The table lists the surface energy and minimum direct gap of 12 films with (0001) faces, calculated with PBE in Quantum ESPRESSO.

```
crystal         crystal structure    film  surface energy (J/m²)  minimum direct gap (eV)
Rh2O3(0001)                  R-3c   7.0 Å                  1.192                      0.4
SiO2(0001)                 P3_121  12.9 Å                  2.192                      3.8
AlN(0001)                P6_3/mmc  10.4 Å                  0.761                      3.4
Li3Bi(0001)              P6_3/mmc   4.3 Å                  0.360                      0.9
SrCd2P2(0001)               P-3m1  22.0 Å                  0.417                      0.7
LuF3(0001)                  P-3c1   6.8 Å                  0.527                      6.7
LiTaO3(0001)                  R-3   9.7 Å                  0.210                      4.6
Sn3N4(0001)                P6_3/m   3.5 Å                  0.791                      1.3
Y2O3(0001)                   R-3c  15.2 Å                  1.356                      2.3
CaMg2Sb2(0001)              P-3m1  22.7 Å                  0.506                      1.6
SnO2(0001)                 P3_121  10.6 Å                  0.463                      1.8
GeO2(0001)                 P3_121   5.8 Å                  1.529                      2.1
```

No clear connection between the minimum direct gap and the surface energy can be read from this table. Among the crystals, 6 contain oxygen. Their mean surface energy is 1.157 J/m², while the other crystals have a mean of 0.560 J/m².